A table of estimated Vickers hardness and elastic constant C12 for crystals that contain gallium

The following table collects estimated Vickers hardness and elastic constant C12 for 10 crystals that contain gallium. These are calculated values, obtained with PBE using VASP 6.6.1.

```
crystal,estimated Vickers hardness (GPa),C12 (GPa)
Al2Ga3Sb2As3 (I-4m2),5.2,19.2
AlGa2As3 (I-4m2),6.1,21.0
AlGaIn2As4 (P-4m2),4.6,23.2
AlGa3P4 (P-4m2),7.6,26.1
AlGaSbP (R3m),5.6,35.5
GaAlAs2 (R3m),6.1,37.7
Ga2AsP (P3m1),6.8,42.1
Al2Ga3InP6 (P3m1),6.8,44.1
GaBP2 (P3m1),11.9,46.7
Ga2AsN (P-4m2),6.8,72.7
```

There is a tendency in the table for the estimated Vickers hardness to be higher where the elastic constant C12 is higher. An exception is GaAlAs2. Its elastic constant C12 (37.7 GPa) is higher than that of AlGa3P4 (26.1 GPa), while its estimated Vickers hardness (6.1 GPa) is lower than that of AlGa3P4 (7.6 GPa). The estimated Vickers hardness of GaBP2, 11.9 GPa, is the highest in the table, while that of AlGaIn2As4, 4.6 GPa, is the lowest.